Volume per atom, transverse speed of sound, Poisson's ratio and longitudinal speed of sound of crystals that contain arsenic

For 11 crystals that contain arsenic the calculated volume per atom, transverse speed of sound, Poisson's ratio and longitudinal speed of sound are given below. The calculations used GFN1-xTB and were run in tblite 0.8.0.

| crystal | structure | volume per atom (Å³) | transverse speed of sound (km/s) | Poisson's ratio | longitudinal speed of sound (km/s) |
|---|---|---|---|---|---|
| AlGa4As5 | I-4m2 | 23.55 | 2.411 | 0.28 | 4.4 |
| AlGa3In2AsP5 | Cm | 23.29 | 2.834 | 0.30 | 5.3 |
| Al2Ga3InAs5P | Cm | 23.16 | 2.375 | 0.30 | 4.4 |
| AlGa3InAsP4 | Cm | 22.82 | 2.970 | 0.28 | 5.4 |
| Al3Ga2As5 | R3m | 22.60 | 2.564 | 0.30 | 4.8 |
| Al2GaAsP2 | Cm | 21.84 | 3.279 | 0.28 | 5.9 |
| Al4As3P | I-42m | 21.55 | 2.961 | 0.30 | 5.6 |
| Al4As3P | Pc | 21.54 | 2.957 | 0.30 | 5.6 |
| Al3AsP2 | Cc | 21.42 | 3.544 | 0.28 | 6.4 |
| Al5BAs6 | Pmm2 | 20.05 | 2.791 | 0.31 | 5.4 |
| B3AsP2 | Pmm2 | 12.34 | 5.911 | 0.17 | 9.4 |

The volume per atom is largest for AlGa4As5, with 23.55 Å³, and smallest for B3AsP2, with 12.34 Å³. Broadly, a larger volume per atom comes with a lower longitudinal speed of sound in this table, although the pattern is not strict.

Compare Al2GaAsP2 and Al5BAs6: volume per atom 21.84 Å³ and 20.05 Å³, longitudinal speed of sound 5.9 km/s and 5.4 km/s. Here the crystal with the larger volume per atom has the higher longitudinal speed of sound, against the trend. For the 6 entries that contain gallium, the mean volume per atom is 22.88 Å³. The remaining entries give 19.38 Å³.